Table of distance to the site's neighbours and maximum atomic spin moment for 8 point defects in crystals that contain gallium. The calculations were done in the unnamed code with r2SCAN.

| crystal | crystal structure | defect | mean distance to neighbours (Å) | max. spin moment of an atom (μB) |
|---|---|---|---|---|
| Ga3InSe4 | – | Hg-doped, sheet, cell of 32 atoms | 2.6371 | 0.1 |
| ZnGa2S4 | I-4 | Cl-doped, cell of 35 atoms | 2.5435 | 0.2 |
| Ga2S3 | P6_1 | Pb-doped, cell of 30 atoms | 2.6934 | 0.2 |
| Sc2AlGaO6 | Cm | 12.5% Mg | 1.9537 | 0.7 |
| GaAlSb2 | R3m | Ti-doped, cell of 28 atoms | 2.7173 | 0.9 |
| GaN | wurtzite | Pt-doped, cell of 36 atoms | 2.1099 | 1.2 |
| Ga3AlAs4 | P-42m | Fe-doped, −1.2% biaxial strain in the (001) plane, cell of 32 atoms | 2.4253 | 3.5 |
| GaSb | zinc blende | Mn-doped, cell of 32 atoms | 2.6646 | 4.2 |

Knowing the maximum atomic spin moment here doesn't tell you much about the distance to the site's neighbours.